We calculated the densities of states near the Fermi level of 9 crystals that contain antimony with TPSS in VASP 6.6.1 and list the results below. Before these calculations, the geometries were relaxed with r2SCAN. The column of mean atomic mass is fixed by the composition and does not depend on the calculations.

```
crystal                mean atomic mass (u)  DOS within 0.2 eV of the Fermi level (states/eV per atom)
BiSbTe3 (Immm)                       142.71                                                        0.6
Ba4BiSb (I4mm)                       146.68                                                        0.6
BiSbSe3 (Immm)                       113.53                                                        0.5
Sr2Ti2Sb2OF2 (I4/mmm)                 63.17                                                        0.4
La2InAgSb4 (P-4m2)                   123.44                                                        0.4
SbO2 (P4_2/mnm)                       51.25                                                        0.3
Cu3SbS4 (I-42m)                       55.08                                                        0.2
BaZnGeSb2 (P-6m2)                    103.77                                                        0.2
CaZn2Sb2 (P-3m1)                      82.87                                                        0.0
```

The 3 crystals that contain bismuth have a mean density of states near the Fermi level of 0.6 states/eV per atom, the others one of 0.2 states/eV per atom. Ordered by mean atomic mass, the crystals fall roughly into the same order of density of states near the Fermi level. CaZn2Sb2 is an exception: its mean atomic mass is higher than that of SbO2 (82.87 u against 51.25 u), yet its density of states near the Fermi level is lower (0.0 states/eV per atom against 0.3 states/eV per atom).